Computed substitution energy, gap between filled and empty levels, change in volume per atom and distance to the site's neighbours for point defects in crystals that contain sulfur

For 7 point defects in crystals that contain sulfur I ran r2SCAN+SOC calculations in the unnamed code to get the substitution energy, gap between filled and empty levels, change in volume per atom and distance to the site's neighbours. The values are in the table.

```
crystal    crystal structure                      defect  substitution energy (eV)  gap between filled and empty levels (eV)  change in volume (%)  mean distance to neighbours (Å)
Cu2HgGeS4             Pmn2_1  Si-doped, cell of 32 atoms                      -0.9                                       0.5                 -0.93                            2.154
CdCu2GeS4             Pmn2_1  Ga-doped, cell of 32 atoms                      -0.8                                       0.0                  0.09                            2.279
ZnS                   P6_3mc  Be-doped, cell of 32 atoms                      -0.3                                       2.9                 -1.77                            2.171
Ag2S3                   Fdd2  Cu-doped, cell of 30 atoms                      -0.2                                       1.4                 -6.13                            2.231
Cu2ZnSnS4                I-4  Hf-doped, cell of 40 atoms                       0.0                                       0.0                  2.32                            2.405
BeAg2SiS4                I-4  Ge-doped, cell of 40 atoms                       1.0                                       2.4                  0.68                            2.229
InS                     Pnnm  Zn-doped, cell of 32 atoms                       3.9                                       0.0                 -9.19                            2.747
```

The distance to the site's neighbours hardly separates Si-doped Cu2HgGeS4 from Be-doped ZnS (2.154 Å against 2.171 Å), while the gap between filled and empty levels does: 0.5 eV against 2.9 eV. The distance to the site's neighbours and the gap between filled and empty levels tend to move in opposite directions in this table, although a few rows break the pattern. Ge-doped BeAg2SiS4 and Si-doped Cu2HgGeS4 do not fit the trend: distance to the site's neighbours 2.229 Å against 2.154 Å, yet gap between filled and empty levels 2.4 eV against 0.5 eV, so the gap between filled and empty levels of Ge-doped BeAg2SiS4 is larger. Mean gap between filled and empty levels: 0.2 eV over the 3 crystals that contain copper, 1.7 eV over all others.